Calculated with RPBE in GPAW, the maximum atomic spin moments of 8 crystals that contain nickel are summarized in the following table. Structural relaxation had been carried out beforehand with PBE. The column of mean atomic masses follows from the composition alone and required no calculation.

```
crystal     structure  mean atomic mass (u)  max. spin moment of an atom (μB)
Fe4Co3Ni        Im-3m                    57                             2.799
FeNiPt2        P4/mmm                   126                             3.165
Fe3Ni      Cu3Au type                    57                             2.607
Fe4Co3Ni       P4/mmm                    57                             2.802
La2CoNiS6         R-3                    59                             0.496
Fe2Co3Ni3       P-4m2                    58                             2.777
Fe2Co3Ni           Cm                    58                             2.669
MnFeNi2         I-4m2                    57                             3.184
```

For these crystals, knowing the mean atomic mass gives little indication of the maximum atomic spin moment. Although their mean atomic masses are almost equal, 59 u for La2CoNiS6 and 58 u for Fe2Co3Ni, the maximum atomic spin moments differ markedly: 0.496 μB against 2.669 μB.